# Minimum direct gaps of crystals that contain zinc

For 15 crystals that contain zinc, we calculated the minimum direct gaps with PBE0@PBE, using GPAW 26.7.0. The results are collected in the following table. For the geometry, we used structures that had already been relaxed with PBEsol. Unlike the other columns, the mean atomic mass is simply worked out from the formula.

```
crystal           mean atomic mass (u)  minimum direct gap (eV)
MgZnO2 (P4/mmm)                   30.4                      5.3
Ca2ZnN2 (I4/mmm)                  34.7                      2.7
MgZn2CdSe4 (Pm)                   72.9                      3.0
MgZn2CdO4 (Amm2)                  41.4                      3.0
Ta2ZnO6 (C2/m)                    58.1                      6.7
ZnHgPbS3 (P3m1)                   94.9                      2.3
ZnGa2O4 (spinel)                  38.4                      5.2
Mg2ZnO3 (I4/mmm)                  27.0                      5.8
Zn4Se3S (Cm)                      66.3                      3.3
ZnCd3S4 (Cm)                      66.4                      3.0
Zn4Se3S (Pm)                      66.3                      3.3
ZnCdHgS3 (P3m1)                   79.1                      2.2
Zn2PI (P3m1)                      72.2                      2.5
Zn2Cd2Te3S (Cm)                   96.3                      2.0
ZnCdF4 (Cmmm)                     42.3                      6.2
```

The largest minimum direct gap in the table belongs to Ta2ZnO6, with 6.7 eV, and the smallest to Zn2Cd2Te3S, with 2.0 eV. Crystals with a larger minimum direct gap mostly have a lower mean atomic mass. An exception: Zn4Se3S (Cm) has a minimum direct gap of 3.3 eV and Ca2ZnN2 one of 2.7 eV, so the minimum direct gap of Zn4Se3S (Cm) is larger. Even so, the mean atomic mass of Zn4Se3S (Cm) (66.3 u) is higher than that of Ca2ZnN2 (34.7 u). If you take only the 5 crystals that contain oxygen, the mean minimum direct gap is 5.2 eV, compared with 3.0 eV for the rest.